Here we look at 9 crystals of space group Pnma. The table shows their density and mean nearest-neighbour distance. We calculated these values with PET-OMat-S+D3(BJ), using UPET. Note the mean atomic mass in the table. It depends only on the formula and is not a calculation result.

```
crystal	mean atomic mass (u)	density (g/cm³)	mean nearest-neighbour distance (Å)
Mg2SiO4	20.1	3.21	1.76
CdSnO3	55.8	7.45	2.12
HgCl2	90.5	5.41	2.32
ZrPtSi	104.8	10.88	2.56
In2SeS	85.2	5.06	2.57
SbSBr	77.9	4.95	2.66
SbSI	93.6	5.38	2.71
BiSCl	92.2	6.05	2.72
BiSeCl	107.8	6.52	2.83
```

Which crystal has the largest mean nearest-neighbour distance? The answer is BiSeCl, with 2.83 Å. The smallest mean nearest-neighbour distance is found for Mg2SiO4, with 1.76 Å. There is a tendency in the table. Crystals with a higher mean atomic mass generally show a larger mean nearest-neighbour distance. It holds for most crystals, but not necessarily for all. Take HgCl2 and SbSBr as a counterexample. Their mean atomic mass values are 90.5 u and 77.9 u. Their mean nearest-neighbour distance values are 2.32 Å and 2.66 Å. So HgCl2 has the higher mean atomic mass, but its mean nearest-neighbour distance is smaller.